The 6 crystals with the cubic Laves structure that contain aluminium in the table are listed with their density and lattice parameter a. These were obtained from calculations with SevenNet-0 in SevenNet 0.13.0. The mean atomic mass comes from the formula alone, not from the calculations.

| crystal | density (g/cm³) | a (Å) | mean atomic mass (u) |
|---|---|---|---|
| ErAl2 | 6.155 | 7.82 | 74 |
| SrAl2 | 3.305 | 8.29 | 47 |
| EuAl2 | 5.181 | 8.08 | 69 |
| LaAl2 | 4.744 | 8.14 | 64 |
| ScAl2 | 3.009 | 7.59 | 33 |
| CaAl2 | 2.422 | 8.02 | 31 |

For these crystals, the density gives no clear indication of the lattice parameter a. The largest lattice parameter a belongs to SrAl2 (8.29 Å), the smallest lattice parameter a to ScAl2 (7.59 Å).